## Ionisation energy, electron affinity and band gap across a set of sheets that contain tellurium

VASP 6.6.1 was used with HSE06 to calculate ionisation energy, electron affinity and band gap. The calculations cover 9 sheets that contain tellurium. The table below gives the results. The calculations start from structures that had already been relaxed with r2SCAN+rVV10.

| crystal | form | ionisation energy (eV) | electron affinity (eV) | band gap (eV) |
|---|---|---|---|---|
| Ge2TeSe | single layer | 4.47 | 3.21 | 1.27 |
| Ge4TeSe3 | 2 layers | 4.87 | 3.38 | 1.50 |
| WTe2 | 2 layers | 4.97 | 3.56 | 1.41 |
| GeBi2Te4 | single layer | 5.49 | 4.09 | 1.40 |
| PbSb2Te4 | single layer | 5.36 | 4.23 | 1.13 |
| SnSb2Te4 | 2 layers | 4.91 | 4.26 | 0.65 |
| PbBi2Te4 | 2 layers | 5.38 | 4.30 | 1.08 |
| SnBiSbTe4 | 2 layers | 5.05 | 4.33 | 0.73 |
| Bi4Sb2Te8S | 2 layers | 5.30 | 4.43 | 0.87 |

Sorting by electron affinity gives a rough picture of the band gap. Crystals with a larger electron affinity mostly have a smaller band gap. Compare WTe2 with Ge2TeSe. The electron affinity is 3.56 eV for WTe2 and 3.21 eV for Ge2TeSe, so it is larger for WTe2. The band gap is 1.41 eV for WTe2 and 1.27 eV for Ge2TeSe, which is larger for WTe2. Consider the 4 crystals that contain antimony. Their band gap averages 0.84 eV. The remaining crystals average 1.33 eV. The largest band gap in the table is that of Ge4TeSe3, 1.50 eV. The smallest is that of SnSb2Te4, 0.65 eV.